For 8 crystals of space group P6_3/mmc, the maximum atomic spin moments listed in the table are results of calculations carried out with VASP at the r2SCAN level. Only the mean atomic mass is independent of the calculations, being determined by the formula alone.

```
crystal  mean atomic mass (u)  max. spin moment of an atom (μB)
RbVBr3                     75                              2.66
BaMnO3                     48                              2.81
Zr2Ti                      77                              1.20
SrMnO3                     38                              2.80
Ru2Si                      77                              0.98
YFeO3                      39                              4.12
Fe3Ge                      60                              2.64
CaMnO3                     29                              2.75
```

- Of the crystals in the table, YFeO3 has the largest maximum atomic spin moment, at 4.12 μB, while Ru2Si has the smallest, at 0.98 μB.
- Taken together, the entries show the mean atomic mass falling as the maximum atomic spin moment grows in most cases, so that a larger maximum atomic spin moment mostly goes with a lower mean atomic mass.
- One pair that goes against it is BaMnO3 and CaMnO3. Although BaMnO3 has the larger maximum atomic spin moment, 2.81 μB compared with 2.75 μB, its mean atomic mass of 48 u is higher than the 29 u of CaMnO3.
- A mean maximum atomic spin moment of 3.12 μB is found for the 4 crystals that contain oxygen, whereas the others reach an average of 1.87 μB.
- Along the series CaMnO3 2.75 μB, SrMnO3 2.80 μB, BaMnO3 2.81 μB, where only one element changes down a group of the periodic table, the maximum atomic spin moment rises at every step.